Crystals of space group P4/mmm that contain silver and their formation energy and volume per atom

The calculations cover 10 crystals of space group P4/mmm that contain silver. They were run with PBEsol in SIESTA. The table collects the resulting formation energy and volume per atom.

```
crystal,formation energy (eV/atom),volume per atom (Å³)
LiAgO,-0.9578,11.876
Al3Ni2Ag,-0.4647,13.222
Y3Zn2Ag,-0.3646,21.807
Li2AgN,-0.1983,15.923
Sr5AlAg4,-0.1842,27.812
AgAu2Sn,-0.0838,18.849
AlCuAg2,-0.0643,14.949
LaMnAg2,0.1010,20.423
AgAuO,0.1824,15.678
NiAg2Rh,0.3443,14.316
```

The largest volume per atom in the table is that of Sr5AlAg4. The smallest is that of LiAgO. There is no clear tendency linking the volume per atom to the formation energy here.